This table holds calculated densities of states near the Fermi level for 8 crystals of space group Pm. The calculations used LDA as implemented in GPAW. Structures: relaxed with rev-vdW-DF2 before these calculations. The mean atomic mass requires no calculation beyond the formula.

| crystal | mean atomic mass (u) | DOS within 0.2 eV of the Fermi level (states/eV per atom) |
|---|---|---|
| MnGeSeS | 59.6 | 0.31 |
| VSnSe2S2 | 65.3 | 0.50 |
| TaMoS4 | 67.5 | 0.45 |
| Zn3SnTe2Se2 | 91.0 | 0.28 |
| Cd2Sn2Se3S | 91.4 | 0.13 |
| ZrPtTe2S2 | 100.9 | 0.21 |
| Cd4Te2SeS | 102.0 | 0.26 |
| Pt2Se3S | 109.9 | 0.20 |

Range of the density of states near the Fermi level: from 0.13 states/eV per atom for Cd2Sn2Se3S to 0.50 states/eV per atom for VSnSe2S2. A higher mean atomic mass mostly goes with a lower density of states near the Fermi level in this table.

Cd4Te2SeS has a higher mean atomic mass than Cd2Sn2Se3S (102.0 u against 91.4 u). Its density of states near the Fermi level is nevertheless higher: 0.26 states/eV per atom against 0.13 states/eV per atom. Zn3SnTe2Se2 and Cd2Sn2Se3S have nearly the same mean atomic mass (91.0 u and 91.4 u) but clearly different density of states near the Fermi level (0.28 states/eV per atom and 0.13 states/eV per atom).